Crystals of space group I2_12_12_1 and their computed formation energy and band gap

The values of formation energy and band gap below were calculated, not measured. They cover 6 crystals of space group I2_12_12_1 and were obtained with LDA in VASP.

| crystal | formation energy (eV/atom) | band gap (eV) |
|---|---|---|
| GaAgTeSe | -0.29 | 0.23 |
| GaCuTeSe | -0.32 | 0.17 |
| ZnGeAsP | -0.16 | 0.80 |
| ZnSiSbAs | -0.03 | 0.29 |
| Al3GaSb4 | -0.13 | 0.93 |
| GaAuTeSe | -0.21 | 0.00 |

The formation energy and the band gap tend to rise together. The tendency does not hold for ZnSiSbAs and ZnGeAsP. ZnSiSbAs has a higher formation energy (-0.03 eV/atom vs. -0.16 eV/atom). Its band gap is nonetheless smaller (0.29 eV vs. 0.80 eV). The highest formation energy belongs to ZnSiSbAs. The lowest belongs to GaCuTeSe.